**Tellurium-doped crystals: calculated change in volume per atom and distance to the site's neighbours**

The table below lists the calculated change in volume per atom and distance to the site's neighbours of 15 tellurium-doped crystals. All values were obtained with SevenNet-l3i5+D3(BJ) in SevenNet.

```
crystal    crystal structure                      defect  change in volume (%)  mean distance to neighbours (Å)
Li3Bi                  Fm-3m  Te-doped, cell of 32 atoms                   0.1                            2.860
Sb4AsPS4                  Cm  Te-doped, cell of 30 atoms                   2.3                            2.943
SbI3                     R-3  Te-doped, cell of 32 atoms                  -0.3                            2.873
BaIF                  P4/nmm  Te-doped, cell of 24 atoms                   0.1                            4.019
HgSe                  P3_221  Te-doped, cell of 24 atoms                   1.3                            2.709
Cu3PS4                Pmn2_1  Te-doped, cell of 32 atoms                   2.5                            2.498
CuI                     P3m1  Te-doped, cell of 36 atoms                  -0.6                            2.541
CaP                    P-62m  Te-doped, cell of 36 atoms                   1.9                            2.537
WMoSe2S2               P-6m2  Te-doped, cell of 24 atoms                   1.4                            2.706
GaIn3Se3S               P3m1  Te-doped, cell of 32 atoms                   2.2                            2.818
WSeS                   P-6m2  Te-doped, cell of 48 atoms                   0.8                            2.708
Li6BrCl5                P2/m  Te-doped, cell of 24 atoms                   6.1                            2.714
MoSe2               P6_3/mmc  Te-doped, cell of 24 atoms                   1.2                            2.689
NiIBr                    R3m  Te-doped, cell of 24 atoms                  -1.3                            2.577
BiI                     C2/m  Te-doped, cell of 24 atoms                  -1.7                            2.988
```

The largest change in volume per atom in the table belongs to Te-doped Li6BrCl5 (6.1 %), and the smallest belongs to Te-doped BiI (-1.7 %). Sorting the crystals by distance to the site's neighbours brings no visible order to their change in volume per atom. For the 5 crystals that contain iodine, the mean change in volume per atom comes to -0.8 %, against 2.0 % for all others. With an almost equal distance to the site's neighbours, 2.706 Å for Te-doped WMoSe2S2 and 2.714 Å for Te-doped Li6BrCl5, the two crystals still differ clearly in their change in volume per atom: 1.4 % against 6.1 %.